## Results for crystals that contain tellurium: volume per atom and band gap

The following table holds volume per atom and band gap of 11 crystals that contain tellurium, as computed with PBEsol in Quantum ESPRESSO 7.5.

```
crystal     structure  volume per atom (Å³)  band gap (eV)
W2TeO9         P4/mmm                13.662           0.00
Zr5Te4           I4/m                24.374           0.00
VCu3Te4         P-43m                24.497           0.52
OsSnTe         Pmn2_1                21.677           0.52
LiInTe2          P3m1                31.993           0.00
Ni3PtTe3Se       P3m1                18.044           0.00
NbAg3TeS3         R3m                26.920           1.40
CaTeO4         P6_222                18.295           2.42
Cd2TeSe         P-6m2                25.069           0.00
Hg4TeSe2S          Cm                29.355           0.00
NaAsTeSe          R3m                25.238           0.84
```

The volume per atom spans from 13.662 Å³ for W2TeO9 to 31.993 Å³ for LiInTe2. For this set, knowing the band gap tells us little about the volume per atom.